## Films that contain silver: density of states near the Fermi level and work function

We run Quantum ESPRESSO with PBE on 11 films that contain silver and report their calculated density of states near the Fermi level and work function in the table. We take the crystal structures as relaxed with PBEsol and do not relax them again.

<table>
<tr><th>crystal</th><th>crystal structure</th><th>film</th><th>DOS within 0.2 eV of the Fermi level (states/eV per atom)</th><th>work function (eV)</th></tr>
<tr><td>Ag2Au5(311)</td><td>–</td><td>9 Å, Ag at the surface</td><td>0.317</td><td>4.379</td></tr>
<tr><td>Hf2Ag(001)</td><td>I4/mmm</td><td>11.8 Å</td><td>1.425</td><td>3.848</td></tr>
<tr><td>ScAg(110)</td><td>CsCl type</td><td>7.2 Å</td><td>1.173</td><td>3.549</td></tr>
<tr><td>LaScAg2(110)</td><td>–</td><td>10 Å, La at the surface</td><td>1.161</td><td>2.589</td></tr>
<tr><td>Ag3O4(010)</td><td>P2_1/c</td><td>4.6 Å</td><td>0.832</td><td>6.255</td></tr>
<tr><td>MgAg3(100)</td><td>I4/mmm</td><td>10.2 Å</td><td>0.389</td><td>3.960</td></tr>
<tr><td>Al2Ag3(0001)</td><td>–</td><td>12 Å, Al at the surface</td><td>0.331</td><td>4.195</td></tr>
<tr><td>Zn4Ni3Ag(010)</td><td>Cmmm</td><td>18.0 Å</td><td>0.423</td><td>4.420</td></tr>
<tr><td>CoAg(001)</td><td>–</td><td>8 Å, Co at the surface</td><td>1.573</td><td>4.432</td></tr>
<tr><td>Ag3Sn(100)</td><td>Pmmn</td><td>11.9 Å</td><td>0.285</td><td>4.412</td></tr>
<tr><td>AgO(101)</td><td>P4_2/mmc</td><td>11.1 Å</td><td>0.488</td><td>5.407</td></tr>
</table>

Sorting by the density of states near the Fermi level leaves the work function without any clear pattern. At 1.573 states/eV per atom, the density of states near the Fermi level of CoAg(001) exceeds that of every other crystal here, and at 0.285 states/eV per atom, the density of states near the Fermi level of Ag3Sn(100) falls below all the rest.